# Calculated maximum gap near the Fermi level and maximum atomic spin moment of point defects in crystals that contain titanium

Here we compare 10 point defects in crystals that contain titanium. For each one the table gives the maximum gap near the Fermi level and maximum atomic spin moment. The values come from PBE calculations in SIESTA 5.4.2.

| crystal | crystal structure | defect | max. gap near the Fermi level (eV) | max. spin moment of an atom (μB) |
|---|---|---|---|---|
| TiCdCl6 | – | Nb-doped, sheet, cell of 32 atoms | 1.95 | 0.555 |
| MgTiO3 | R-3 | Li-doped, cell of 40 atoms | 3.52 | 0.070 |
| TiSiN2O | Cc | Li interstitial, cell of 31 atoms | 2.37 | 0.317 |
| Ti3Sn3N8 | P-6 | 6.25% C | 0.78 | 0.474 |
| TiSi2O6 | C222 | Bi-doped, cell of 36 atoms | 2.86 | 0.181 |
| Mg4TiN4 | P-43m | 25% C | 1.08 | 0.568 |
| ZrTi3O8 | P2/m | N-doped, cell of 24 atoms | 1.03 | 0.641 |
| ZrHfTi2Se8 | Pm | Se vacancy (site 4 of 8), cell of 23 atoms | 0.47 | 0.583 |
| TiO2 | Fd-3m | Ga-doped, cell of 24 atoms | 3.36 | 0.111 |
| TiGeSn2Se8 | P-4 | In-doped, cell of 24 atoms | 0.78 | 0.156 |

The maximum gap near the Fermi level ranges from 0.47 eV for the Se vacancy in ZrHfTi2Se8 to 3.52 eV for Li-doped MgTiO3. As a rule, a larger maximum atomic spin moment comes with a smaller maximum gap near the Fermi level. The rule is a tendency, not a law. An exception is Nb-doped TiCdCl6 against In-doped TiGeSn2Se8: Nb-doped TiCdCl6 has the larger maximum atomic spin moment of the two (0.555 μB against 0.156 μB), yet its maximum gap near the Fermi level of 1.95 eV is larger than that of In-doped TiGeSn2Se8 (0.78 eV). Mg4TiN4 with 25% C and Ti3Sn3N8 with 6.25% C also break the trend. Mg4TiN4 with 25% C has the larger maximum atomic spin moment, 0.568 μB against 0.474 μB. Yet its maximum gap near the Fermi level is larger than that of Ti3Sn3N8 with 6.25% C, 1.08 eV against 0.78 eV. The mean maximum gap near the Fermi level is 2.63 eV for the 5 crystals that contain oxygen and 1.01 eV for all others.